Ionisation energy, band gap and electron affinity of films that contain arsenic

The values in this table were calculated, not taken from elsewhere: ionisation energy, band gap and electron affinity for 13 films that contain arsenic, from PBE runs in VASP.

```
crystal               crystal structure                     film  ionisation energy (eV)  band gap (eV)  electron affinity (eV)
Cd2Si2BiAs3(11-20)                    –   8 Å, Bi at the surface                     4.4            0.2                   4.149
Al5Ga5In5Sb6As9(010)                  –  10 Å, Sb at the surface                     4.4            0.3                   4.076
Ga4InSb2As3(010)                   Imm2                    8.5 Å                     4.5            0.4                   4.147
Al3SbAs2(110)                         –  12 Å, Sb at the surface                     4.7            0.5                   4.225
Al2GaSbAs2(010)                       –  12 Å, Sb at the surface                     4.6            0.6                   3.990
Al4Ga6Sb5As5(11-20)                   –   9 Å, As at the surface                     4.8            0.7                   4.113
Sr4As2O(100)                     I4/mmm                    4.9 Å                     2.7            0.7                   2.005
Ga6As5P(010)                         Cm                   18.2 Å                     4.9            0.8                   4.109
In3SbAsP(11-20)                    P3m1                    8.9 Å                     4.9            0.8                   4.032
Ga4SbAsP2(11-20)                    R3m                    8.1 Å                     5.0            1.0                   3.924
In5AsP4(100)                      I-4m2                    8.5 Å                     5.1            1.1                   4.046
AlAs(11-20)                    wurtzite                   12.1 Å                     5.4            1.6                   3.821
GaAlAs2(100)                     Pmn2_1                    4.1 Å                     5.6            1.9                   3.703
```

There was a general tendency for a larger band gap to go with a higher ionisation energy. One exception was Sr4As2O(100): its band gap was larger than that of Ga4InSb2As3(010) (0.7 eV against 0.4 eV), yet its ionisation energy was lower (2.7 eV against 4.5 eV). I split the table into the 7 crystals that contain antimony and the remainder. The mean band gap was 0.6 eV for the first group and 1.1 eV for the second. The smallest band gap belonged to Cd2Si2BiAs3(11-20) (0.2 eV) and the largest band gap to GaAlAs2(100) (1.9 eV).